# Table of maximum gap near the Fermi level and maximum atomic spin moment for point defects in crystals that contain nitrogen

For 11 point defects in crystals that contain nitrogen, the maximum gap near the Fermi level and maximum atomic spin moment were calculated with HSE06@PBE using GPAW, and the results are given below. The crystal structures were relaxed beforehand with a different method, PBEsol.

| crystal | crystal structure | defect | max. gap near the Fermi level (eV) | max. spin moment of an atom (μB) |
|---|---|---|---|---|
| P3N5 | Imm2 | C-doped, cell of 32 atoms | 2.045 | 0.199 |
| AlN | wurtzite | C-doped, cell of 36 atoms | 3.534 | 0.175 |
| BaSi6N8 | Imm2 | 12.5% C | 1.920 | 0.214 |
| BN | – | Sn-doped, sheet, cell of 32 atoms | 3.698 | 0.192 |
| Zr3Ge3N8 | R3 | Ge vacancy, cell of 27 atoms | 1.910 | 0.180 |
| GaAlN2 | P3m1 | Ga-on-N antisite (next to 3 Al and 1 Ga), cell of 36 atoms | 1.563 | 0.419 |
| Mg3H3N | Pm-3m | H vacancy, cell of 55 atoms | 2.011 | 0.019 |
| Si3Ge3N8 | Cc | C-doped, cell of 28 atoms | 2.205 | 0.243 |
| Si3N4 | P31c | Si-on-N antisite (site 4 of 4), cell of 28 atoms | 2.350 | 0.251 |
| Al2Ga2InN5 | Cm | Ga vacancy (site 2 of 2), cell of 29 atoms | 1.080 | 0.247 |
| SiGeN2O | Cm | N vacancy (next to 2 Ge and 1 Si), cell of 29 atoms | 1.867 | 0.120 |

The maximum gap near the Fermi level ranges from 1.080 eV for the Ga vacancy in Al2Ga2InN5 to 3.698 eV for Sn-doped BN. Across the table, knowing the maximum atomic spin moment of a crystal says little about its maximum gap near the Fermi level.